# Elemental crystals: degree of spin polarisation near the Fermi level and maximum atomic spin moment

The degree of spin polarisation near the Fermi level and maximum atomic spin moment of 7 elemental crystals were calculated with LDA in PySCF and are tabulated below. Before these calculations, the structures were relaxed with PBEsol.

| crystal | degree of spin polarisation (%) | max. spin moment of an atom (μB) |
|---|---|---|
| Co (hcp) | 63 | 1.592 |
| Gd (hcp) | 13 | 7.807 |
| Ni (fcc) | 80 | 0.620 |
| Nd (fcc) | 40 | 4.173 |
| Nd (hcp) | 66 | 4.248 |
| Co (fcc) | 74 | 1.643 |
| Nd (bcc) | 61 | 4.415 |

The degree of spin polarisation near the Fermi level ranges from 13 % for Gd to 80 % for Ni. A larger maximum atomic spin moment tends to go with a lower degree of spin polarisation near the Fermi level. The tendency does not hold for Nd (hcp) and Co (hcp): the maximum atomic spin moment of Nd (hcp) is larger (4.248 μB against 1.592 μB), while its degree of spin polarisation near the Fermi level is higher (66 % against 63 %).